Films that contain carbon: work function and density of states near the Fermi level

Below are AM05 values of work function and density of states near the Fermi level for 6 films that contain carbon, obtained with SIESTA. The calculations use structures previously relaxed with PBEsol.

| crystal | crystal structure | film | work function (eV) | DOS within 0.2 eV of the Fermi level (states/eV per atom) |
|---|---|---|---|---|
| TiTaC2(110) | P4/mmm | 4.4 Å | 3.4 | 0.4 |
| LuNi2B2C(100) | I4/mmm | 5.1 Å | 3.9 | 0.5 |
| SiC(100) | Ama2 | 5.7 Å | 4.5 | 0.3 |
| Hf3C2N(010) | Immm | 9.1 Å | 3.0 | 0.2 |
| W2C(001) | Pbcn | 10.4 Å | 3.4 | 0.6 |
| ScNbC2(10-10) | R-3m | 5.5 Å | 3.6 | 0.7 |

Here the density of states near the Fermi level does not follow the work function in any evident way. The work function ranges from 3.0 eV for Hf3C2N(010) to 4.5 eV for SiC(100).